The calculations used PBE0@PBE in GPAW 26.7.0 and cover 9 films with (010) faces that contain oxygen. For each, the table gives the band gap, electron affinity and ionisation energy. All structures were first relaxed with PBEsol, a method other than the one used here.

| crystal | crystal structure | film | band gap (eV) | electron affinity (eV) | ionisation energy (eV) |
|---|---|---|---|---|---|
| GeSnO4(010) | Cmmm | 9.8 Å | 3.162 | 5.739 | 8.9 |
| SnSiO4(010) | Cmmm | 6.4 Å | 4.085 | 5.172 | 9.3 |
| MgZn3O4(010) | Cm | 4.9 Å | 4.411 | 3.272 | 7.7 |
| GaPN2O(010) | Cm | 8.8 Å | 5.094 | 3.439 | 8.5 |
| HfSnO4(010) | P2_1/m | 6.9 Å | 5.273 | 3.291 | 8.6 |
| ZrO2(010) | Pnma | 5.1 Å | 5.990 | 1.322 | 7.3 |
| TaAlO4(010) | Pbcn | 11.3 Å | 6.050 | 2.673 | 8.7 |
| SiGeO4(010) | Pc | 10.2 Å | 6.237 | 3.498 | 9.7 |
| LaTaO4(010) | C2/c | 17.1 Å | 6.476 | 2.010 | 8.5 |

Across the table, the ionisation energy spans from 7.3 eV for ZrO2(010) up to 9.7 eV for SiGeO4(010). The ionisation energy mostly increases with the electron affinity, so a larger electron affinity usually means a higher ionisation energy. A departure from this pattern appears for GaPN2O(010) and TaAlO4(010). The electron affinity is larger for GaPN2O(010) (3.439 eV) than for TaAlO4(010) (2.673 eV), yet the ionisation energy is lower for GaPN2O(010) (8.5 eV) than for TaAlO4(010) (8.7 eV). GeSnO4(010) and SiGeO4(010) likewise run against the tendency. With 5.739 eV, GeSnO4(010) has a larger electron affinity than SiGeO4(010), which has 3.498 eV. Nevertheless, the ionisation energy of GeSnO4(010) is lower: 8.9 eV versus 9.7 eV.